This table contains 16 crystals of space group P4/mmm with their net spin moments per atom, calculated with WC in FLEUR. Before the property calculations, each structure was relaxed with PBEsol. The column for mean atomic mass is computed from the formula alone.

| crystal | mean atomic mass (u) | net moment per atom (μB) |
|---|---|---|
| Ga2CoNi | 64.3 | 0.040 |
| Zn2FeW | 92.6 | 0.651 |
| Fe6CoNi | 56.6 | 2.155 |
| NbCrN2 | 43.2 | 0.560 |
| MnNi6Pt5 | 115.2 | 0.707 |
| Fe2NiPd | 69.2 | 1.617 |
| Mn6ZnAlC2 | 44.6 | 0.919 |
| Mn5CdSe | 66.6 | 0.000 |
| Co7W | 74.5 | 0.988 |
| Ta2CoRu | 130.5 | 0.000 |
| Mn6ZnInC2 | 53.4 | 0.974 |
| Sc2V2CoCu | 52.4 | 0.122 |
| Fe4Ni2PdPt | 80.3 | 1.613 |
| CoNi2PtMo4 | 94.4 | 0.134 |
| Mn6ZnGaC2 | 48.9 | 0.938 |
| GdPtSn2 | 147.4 | 1.744 |

Series with one element changing down a group: Mn6ZnAlC2 0.919 μB, Mn6ZnGaC2 0.938 μB, Mn6ZnInC2 0.974 μB. Net spin moment per atom rises monotonically. In this table, net spin moment per atom does not follow mean atomic mass in any clear way. The 4 crystals that contain iron have a mean net spin moment per atom of 1.509 μB. For the others, the mean is 0.594 μB.